## Computed elastic constant C11 and mean nearest-neighbour distance across crystals of space group R3m

Below are the elastic constant C11 and mean nearest-neighbour distance for 19 crystals of space group R3m, calculated with PET-MAD-S 1.6 as implemented in UPET 0.3.1. The mean atomic mass does not depend on the calculations at all, as it is fixed by the formula.

```
crystal	C11 (GPa)	mean atomic mass (u)	mean nearest-neighbour distance (Å)
B5PN4	590.6	14.11	1.5854
B5As2P2N	285.3	27.98	1.8751
Al4AsP3	146.3	34.47	2.3801
Al2AsP	138.9	39.96	2.3962
MgSnN2	240.9	42.76	2.0446
HfSi4PbN8	398.5	43.58	1.8689
AlB4As5	224.7	44.48	2.1021
YSc2In2N5	356.1	47.85	2.2976
MoGeC2	300.5	48.15	1.9951
Al3Ga4As4N3	145.1	50.11	2.1175
VWPC	368.9	69.44	2.1900
Al8Bi4AsP3	95.1	76.23	2.4893
In4BSb2P3	58.0	80.65	2.4909
GaInSe2	69.8	85.62	2.7896
BaSbH	47.3	86.70	2.1599
Zn5Te3Se2	91.5	86.76	2.5393
BaHfSiCl	62.7	94.84	2.8669
InBBiAs	104.2	102.38	2.2934
Ge4Pb7C3	84.6	126.93	2.4975
```

The mean nearest-neighbour distance and the elastic constant C11 broadly run against each other here: where the first is larger, the second is usually lower. The trend breaks for Al8Bi4AsP3 relative to BaSbH, where a larger mean nearest-neighbour distance (2.4893 Å rather than 2.1599 Å) comes with an elastic constant C11 that is higher, namely 95.1 GPa rather than 47.3 GPa. VWPC and BaSbH have nearly the same mean nearest-neighbour distance (2.1900 Å and 2.1599 Å), yet their elastic constant C11 differs clearly, at 368.9 GPa and 47.3 GPa. Of all the entries, B5PN4 shows the highest elastic constant C11 (590.6 GPa) and BaSbH the lowest (47.3 GPa).